# Volume per atom and density of elemental crystals: Calculated Values

For 11 elemental crystals, the volume per atom and density were calculated with PBE+D3 using GPAW, and the table gives the results.

```
crystal        volume per atom (Å³)  density (g/cm³)
In (I4/mmm)                   26.31             7.25
In (hcp)                      26.47             7.20
In (P6/mmm)                   26.67             7.15
Te (P3_121)                   33.01             6.42
Te (P3_221)                   33.12             6.40
Ga (fcc)                      18.26             6.34
Se (Pm-3m)                    22.12             5.93
Se (P3_121)                   25.58             5.13
Se (P3_221)                   25.58             5.13
Si (I4_1/amd)                 15.16             3.08
Al (fcc)                      16.09             2.78
```

The volume per atom ranges from 15.16 Å³ for Si to 33.12 Å³ for Te (P3_221). Where the volume per atom is larger, the density is usually higher too.

Te (P3_221) and In (I4/mmm) run against this tendency: Te (P3_221) has the larger volume per atom (33.12 Å³ against 26.31 Å³), yet its density is lower, 6.40 g/cm³ against 7.25 g/cm³. Dividing the mean atomic mass by the volume per atom gives the density. In u and Å³, a factor of 1.6605 yields g/cm³.